Values of maximum zone-centre phonon frequency without LO shift and volume per atom calculated for crystals that contain nitrogen

We calculated the maximum zone-centre phonon frequency without LO shift and volume per atom of 10 crystals that contain nitrogen with PBE in Quantum ESPRESSO 7.5 and list the results below.

| crystal | structure | max. phonon at Γ, no LO shift (cm⁻¹) | volume per atom (Å³) |
|---|---|---|---|
| ZnCd3N | Pm-3m | 343.6 | 19.829 |
| Al4PN3 | P-43m | 576.9 | 12.854 |
| Cu3N | ReO3 type | 632.7 | 13.996 |
| YAlGaN3 | P2_1 | 690.8 | 13.096 |
| Ga3AlN4 | P3m1 | 742.5 | 11.486 |
| Ge3N4 | P6_3/m | 867.7 | 12.721 |
| Al2B3PN4 | Imm2 | 994.3 | 8.913 |
| B3PN2 | I-4m2 | 1021.4 | 7.726 |
| MgSiN2 | R3m | 1031.3 | 11.081 |
| B4PN3 | Cm | 1043.7 | 7.346 |

ZnCd3N has the largest volume per atom in the table, at 19.829 Å³, and B4PN3 the smallest, at 7.346 Å³. The maximum zone-centre phonon frequency without LO shift broadly decreases as the volume per atom increases across the table. One departure from this trend concerns Cu3N and Al4PN3. Although the volume per atom of Cu3N is larger (13.996 Å³ versus 12.854 Å³), its maximum zone-centre phonon frequency without LO shift is higher (632.7 cm⁻¹ versus 576.9 cm⁻¹). Al4PN3 and Ge3N4 have nearly the same volume per atom, 12.854 Å³ and 12.721 Å³, but clearly different values of maximum zone-centre phonon frequency without LO shift, 576.9 cm⁻¹ and 867.7 cm⁻¹.